Here are 15 crystals of space group P3m1 that contain tellurium. The density, density of states near the Fermi level and volume per atom in each row come from LDA calculations run in VASP.

```
crystal     density (g/cm³)  DOS within 0.2 eV of the Fermi level (states/eV per atom)  volume per atom (Å³)
HfTeSe                8.337                                                      0.250                25.566
GaGe2SbTe5            6.732                                                      0.290                26.716
AuSbTe2               7.034                                                      0.355                33.874
MoSnTeS3              5.830                                                      0.442                20.814
PtMoTe2Se2            8.844                                                      0.457                22.035
CuSbTe2               6.152                                                      0.475                29.726
HfMoTeS3              6.922                                                      0.598                19.919
ZrMoTeS3              5.679                                                      0.623                20.027
TiMoTeS3              5.370                                                      0.675                18.945
YCoTeSe               7.517                                                      0.684                19.573
LuCoTeSe              9.651                                                      0.713                18.947
ScCoTeSe              7.171                                                      0.782                17.972
Re2TeS3               8.953                                                      0.808                18.429
Re2TeSe3             10.144                                                      0.829                20.106
Nb2TeSeS2             6.124                                                      1.035                20.630
```

- Crystals with a higher density of states near the Fermi level mostly have a smaller volume per atom.
- Nb2TeSeS2 and TiMoTeS3 go against this. Nb2TeSeS2 has the higher density of states near the Fermi level, 1.035 states/eV per atom to 0.675 states/eV per atom, while its volume per atom of 20.630 Å³ is larger than the 18.945 Å³ of TiMoTeS3.
- Compare Re2TeSe3 with YCoTeSe as well. The density of states near the Fermi level is higher for Re2TeSe3 (0.829 states/eV per atom) than for YCoTeSe (0.684 states/eV per atom), and still the volume per atom of Re2TeSe3 is larger: 20.106 Å³ against 19.573 Å³.
- In TiMoTeS3 18.945 Å³, ZrMoTeS3 20.027 Å³, HfMoTeS3 19.919 Å³, one element moves down its group, and the volume per atom shows no steady trend.

Whether all of these crystals can be made is not something these calculations show. Some are known only on paper.